Calculations with r2SCAN, performed in VASP, provide the net spin moment per atom and density of states near the Fermi level of the 17 crystals that contain chromium tabulated below. The underlying structures are those obtained from an earlier relaxation with PBE.

```json
[
  {"crystal": "BaCrSb2", "structure": "I4/mmm", "net moment per atom (μB)": 0.00, "DOS within 0.2 eV of the Fermi level (states/eV per atom)": 0.679},
  {"crystal": "CrMoO6", "structure": "P4/mmm", "net moment per atom (μB)": 0.01, "DOS within 0.2 eV of the Fermi level (states/eV per atom)": 0.628},
  {"crystal": "La2MgCrO6", "structure": "R-3", "net moment per atom (μB)": 0.20, "DOS within 0.2 eV of the Fermi level (states/eV per atom)": 0.519},
  {"crystal": "Cr6CoCu", "structure": "P-6m2", "net moment per atom (μB)": 0.20, "DOS within 0.2 eV of the Fermi level (states/eV per atom)": 1.264},
  {"crystal": "CrAgWS4", "structure": "P2/m", "net moment per atom (μB)": 0.21, "DOS within 0.2 eV of the Fermi level (states/eV per atom)": 0.288},
  {"crystal": "LaCrGe3", "structure": "P6_3/mmc", "net moment per atom (μB)": 0.36, "DOS within 0.2 eV of the Fermi level (states/eV per atom)": 0.405},
  {"crystal": "VCrO4", "structure": "Cmmm", "net moment per atom (μB)": 0.50, "DOS within 0.2 eV of the Fermi level (states/eV per atom)": 0.333},
  {"crystal": "HfCrN", "structure": "Cmmm", "net moment per atom (μB)": 0.57, "DOS within 0.2 eV of the Fermi level (states/eV per atom)": 0.622},
  {"crystal": "LaCrSO2", "structure": "P4/mmm", "net moment per atom (μB)": 0.60, "DOS within 0.2 eV of the Fermi level (states/eV per atom)": 0.087},
  {"crystal": "TiCrN2", "structure": "P3m1", "net moment per atom (μB)": 0.69, "DOS within 0.2 eV of the Fermi level (states/eV per atom)": 0.554},
  {"crystal": "CrAuSe2", "structure": "P-3m1", "net moment per atom (μB)": 0.76, "DOS within 0.2 eV of the Fermi level (states/eV per atom)": 0.214},
  {"crystal": "Cr3Fe3Sn2", "structure": "P-6m2", "net moment per atom (μB)": 0.99, "DOS within 0.2 eV of the Fermi level (states/eV per atom)": 0.472},
  {"crystal": "CrFeAs2", "structure": "P-3m1", "net moment per atom (μB)": 1.18, "DOS within 0.2 eV of the Fermi level (states/eV per atom)": 1.015},
  {"crystal": "CrAs", "structure": "NiAs type", "net moment per atom (μB)": 1.48, "DOS within 0.2 eV of the Fermi level (states/eV per atom)": 0.493},
  {"crystal": "MnCrAs2", "structure": "P-3m1", "net moment per atom (μB)": 1.60, "DOS within 0.2 eV of the Fermi level (states/eV per atom)": 0.417},
  {"crystal": "Cr2GaCo", "structure": "Heusler", "net moment per atom (μB)": 1.78, "DOS within 0.2 eV of the Fermi level (states/eV per atom)": 1.084},
  {"crystal": "CrSe", "structure": "wurtzite", "net moment per atom (μB)": 2.00, "DOS within 0.2 eV of the Fermi level (states/eV per atom)": 0.689}
]
```

Knowledge of the density of states near the Fermi level of a crystal in this table gives little indication of its net spin moment per atom. The density of states near the Fermi level ranges from 0.087 states/eV per atom for LaCrSO2 to 1.264 states/eV per atom for Cr6CoCu. A comparison of group means shows that the 3 crystals that contain lanthanum average 0.337 states/eV per atom in density of states near the Fermi level, and the others 0.625 states/eV per atom. A similar density of states near the Fermi level does not imply a similar net spin moment per atom. For BaCrSb2 and CrSe, the density of states near the Fermi level is 0.679 states/eV per atom and 0.689 states/eV per atom, respectively, while the net spin moment per atom is 0.00 μB and 2.00 μB.